## Mean nearest-neighbour distance and density for a set of crystals that contain zinc

Calculations with SevenNet 0.13.0 at the SevenNet-l3i5 level furnish the mean nearest-neighbour distance and density of the 10 crystals that contain zinc collected in the following table. The mean atomic mass requires no calculation, being determined by the composition.

```
crystal     structure  mean nearest-neighbour distance (Å)  mean atomic mass (u)  density (g/cm³)
ZnBeO2           P3m1                                1.736                  26.6            4.583
ZnGeO3             Cm                                1.854                  37.2            5.395
Sc2ZnGeN4       P-6m2                                2.030                  35.5            4.672
Zn2Sn2C3          R3m                                2.121                  57.7            6.571
ZnIn4CdO8       F-43m                                2.159                  54.6            6.524
Sr2MgZnF8      P4/mmm                                2.313                  34.7            4.219
ZnCd2SeS2        P3m1                                2.514                  72.2            4.740
ZnCu2GeTe4       Aem2                                2.585                  96.9            5.697
NaZn13          Fm-3c                                2.635                  62.4            6.249
ZrZn2AuPd4       R-3m                                2.723                 105.6           10.773
```

The mean atomic mass and the mean nearest-neighbour distance broadly rise together: where the one is higher, the other is usually larger as well. Compare ZnGeO3 with Sr2MgZnF8. With 37.2 u against 34.7 u, ZnGeO3 has a higher mean atomic mass, yet its mean nearest-neighbour distance of 1.854 Å is smaller than the 2.313 Å of Sr2MgZnF8. The mean nearest-neighbour distance is largest for ZrZn2AuPd4, with 2.723 Å, and smallest for ZnBeO2, with 1.736 Å.